Here 13 crystals of space group I4/mcm are listed with volume per atom and minimum optical phonon frequency. These values were calculated in the unnamed code with r2SCAN.

| crystal | volume per atom (Å³) | min. optical phonon at Γ (cm⁻¹) |
|---|---|---|
| In2Ag | 22.44 | 45.68 |
| CuAg2 | 15.79 | 54.91 |
| RbInTe2 | 37.40 | 48.47 |
| Zr2Ni | 18.30 | 122.75 |
| CsInS2 | 30.68 | 44.41 |
| InAgS2 | 21.14 | −63.30 |
| Hf2Ni | 17.72 | 92.41 |
| Th2Pd | 26.63 | 60.46 |
| KSn2Cl5 | 28.31 | −34.70 |
| Mn2P | 10.58 | 175.94 |
| Na2Zn | 26.13 | 56.72 |
| Ti2Ni | 14.69 | 131.31 |
| In2Cu | 19.53 | 68.69 |

In most pairs of crystals, the one with the larger volume per atom has the lower minimum optical phonon frequency. Compare RbInTe2 with InAgS2. The volume per atom of RbInTe2 is larger: 37.40 Å³ against 21.14 Å³. The minimum optical phonon frequency of RbInTe2 is higher: 48.47 cm⁻¹ against −63.30 cm⁻¹. The series Ti2Ni 14.69 Å³, Zr2Ni 18.30 Å³, Hf2Ni 17.72 Å³ differs in one element only, taken from one group. The volume per atom shows no steady trend along it. A negative value in this table stands for an imaginary phonon frequency. An imaginary frequency means that the structure is not stable in this form.